The following table reports calculated values of the mean nearest-neighbour distance and work function for 7 sheets that contain tungsten, obtained at the WC level in SIESTA.

```
crystal   mean nearest-neighbour distance (Å)  work function (eV)
WTe2                                   2.7436                 4.5
ReWSe4                                 2.5436                 4.8
HfWSe2S2                               2.4980                 5.1
TaWSe4                                 2.5878                 5.5
NbWMoS6                                2.4169                 5.9
ZrNbWS6                                2.4586                 6.0
NbWS4                                  2.4237                 6.0
```

NbWMoS6 has the smallest mean nearest-neighbour distance in the table, 2.4169 Å, whereas that of WTe2, 2.7436 Å, is the largest. The data suggest that the mean nearest-neighbour distance is generally smaller in crystals whose work function is larger. One pair that goes against it is ZrNbWS6 and NbWMoS6. Although ZrNbWS6 has the larger work function, 6.0 eV compared with 5.9 eV, its mean nearest-neighbour distance of 2.4586 Å is larger than the 2.4169 Å of NbWMoS6.